Poisson's ratio, mean nearest-neighbour distance, band gap and transverse speed of sound of crystals of space group Imm2 that contain phosphorus

The table that follows gathers 6 crystals of space group Imm2 that contain phosphorus together with their Poisson's ratio, mean nearest-neighbour distance, band gap and transverse speed of sound. The values are not measured but calculated, with PBE as implemented in GPAW.

| crystal | Poisson's ratio | mean nearest-neighbour distance (Å) | band gap (eV) | transverse speed of sound (km/s) |
|---|---|---|---|---|
| TaNbP2 | 0.26 | 2.54 | 0.000 | 3.590 |
| In3SbAsP | 0.27 | 2.67 | 0.000 | 2.175 |
| In2BAsP2 | 0.25 | 2.21 | 0.298 | 2.988 |
| B3SbP2 | 0.14 | 2.01 | 0.595 | 5.396 |
| B3P2N | 0.15 | 1.73 | 0.709 | 7.702 |
| Al3AsP2 | 0.26 | 2.40 | 1.499 | 4.003 |

The highest Poisson's ratio in the table belongs to In3SbAsP and the lowest to B3SbP2. On the whole, crystals with a larger mean nearest-neighbour distance also have a higher Poisson's ratio, although the rule is not without exceptions. Consider B3SbP2 and B3P2N. The mean nearest-neighbour distance is 2.01 Å for B3SbP2 and 1.73 Å for B3P2N, so B3SbP2 has the larger mean nearest-neighbour distance. Its Poisson's ratio, however, is lower: 0.14, as against 0.15.